## Calculated mean nearest-neighbour distance, density and formation energy of crystals of space group Pmn2_1

For 14 crystals of space group Pmn2_1, mean nearest-neighbour distance, density and formation energy were calculated with VASP at the r2SCAN level, and the results are collected below. Mean atomic masses were taken from the formulas, not from the calculations.

| crystal | mean nearest-neighbour distance (Å) | density (g/cm³) | formation energy (eV/atom) | mean atomic mass (u) |
|---|---|---|---|---|
| Al2PN | 2.0159 | 2.8 | -0.919 | 25 |
| B2AsN | 1.7060 | 4.8 | -0.008 | 28 |
| Fe4Co2SiGe | 2.4124 | 8.2 | -0.221 | 55 |
| NbWO4 | 1.9852 | 8.2 | -2.386 | 57 |
| GaAlAs2 | 2.4542 | 4.5 | -0.541 | 62 |
| Mg2TeSe | 2.6292 | 3.6 | -1.246 | 64 |
| In2PN | 2.2669 | 5.7 | -0.105 | 69 |
| Ti2Ag2SiGe | 2.5343 | 7.0 | -0.249 | 69 |
| In3AsP2 | 2.5694 | 5.0 | -0.373 | 80 |
| NiPtSiGe | 2.3698 | 10.3 | -0.475 | 89 |
| PdPtSi2 | 2.4243 | 9.9 | -0.615 | 89 |
| InCuAg2 | 2.8234 | 9.7 | 0.013 | 99 |
| ZrIr2MoSi2 | 2.4982 | 11.6 | -0.890 | 105 |
| Bi2Se2IBr | 2.8603 | 6.5 | -0.620 | 130 |

As a rule, a higher mean atomic mass goes along with a larger mean nearest-neighbour distance in this table. For NiPtSiGe and Mg2TeSe, things go the other way: NiPtSiGe leads in mean atomic mass with 89 u against 64 u, but its mean nearest-neighbour distance is smaller, at 2.3698 Å compared with 2.6292 Å. For mean nearest-neighbour distance, the range runs from 1.7060 Å for B2AsN up to 2.8603 Å for Bi2Se2IBr.